### Phosphorus-doped crystals, calculated substitution energy, change in volume per atom and distance to the site's neighbours

This table holds calculated substitution energy, change in volume per atom and distance to the site's neighbours for 13 phosphorus-doped crystals. The method was SevenNet-l3i5, and the program was SevenNet.

```
crystal      crystal structure                     defect  substitution energy (eV)  change in volume (%)  mean distance to neighbours (Å)
Al2O3                     R-3c  P-doped, cell of 40 atoms                     9.110                   4.6                             2.19
HfSiO4                I4_1/amd  P-doped, cell of 36 atoms                     7.911                   3.6                             2.05
MgTi2O5                   Cmcm  P-doped, cell of 48 atoms                     6.577                   2.2                             2.38
TaNbO5                    P2/m  P-doped, cell of 28 atoms                     6.102                   3.2                             2.24
Mg3ZnO4                 P2_1/m  P-doped, cell of 32 atoms                     5.482                   5.1                             2.31
In2CdO4                 spinel  P-doped, cell of 28 atoms                     3.888                   3.4                             2.47
C                      diamond  P-doped, cell of 32 atoms                     3.420                   3.9                             1.70
Mg2SeS                    P3m1  P-doped, cell of 32 atoms                     2.088                  −0.1                             2.46
Sn4TeSe2S5                  Cm  P-doped, cell of 24 atoms                     1.203                  −1.1                             2.58
TaInS2                   P-6m2  P-doped, cell of 36 atoms                     1.095                   0.3                             2.48
Ga2Ag2TeS3                  C2  P-doped, cell of 32 atoms                     1.044                   0.1                             2.39
MgCd5Te3Se3               P3m1  P-doped, cell of 36 atoms                     0.983                  −1.6                             2.52
SiGe3                     P3m1  P-doped, cell of 32 atoms                     0.114                  −0.5                             2.43
```

A larger distance to the site's neighbours usually goes with a smaller change in volume per atom in this table. P-doped Mg3ZnO4 goes against this. Its distance to the site's neighbours is larger than that of P-doped HfSiO4 (2.31 Å against 2.05 Å). Yet its change in volume per atom is larger (5.1 % against 3.6 %). The distance to the site's neighbours spans from 1.70 Å for P-doped C to 2.58 Å for P-doped Sn4TeSe2S5. The defects carry no charge. Atoms added or removed are exchanged with the pure elements.